**Longitudinal speed of sound, transverse speed of sound and shear modulus, crystals that contain tantalum**

Listed here are 7 crystals that contain tantalum and their longitudinal speed of sound, transverse speed of sound and shear modulus, each value calculated by the unnamed code with PBEsol.

```
crystal,structure,longitudinal speed of sound (km/s),transverse speed of sound (km/s),shear modulus (GPa)
TaWCN,P-6m2,6.733,4.00,246.9
TiTaNb2C4,P2/m,8.216,4.94,218.0
Ta3MoC2,P3m1,5.829,3.26,146.9
TaMoSi,Fmmm,5.912,3.19,114.7
TaNiGe,P6_3mc,5.048,2.76,93.3
TaAlO4,Pnc2,6.705,3.51,92.1
Ti2TaW,F-43m,4.607,2.06,49.7
```

A higher transverse speed of sound generally goes with a higher shear modulus here, though not in every case. Compare TaAlO4 and TaMoSi. TaAlO4 has a higher transverse speed of sound (3.51 km/s vs 3.19 km/s), but its shear modulus is lower: 92.1 GPa vs 114.7 GPa.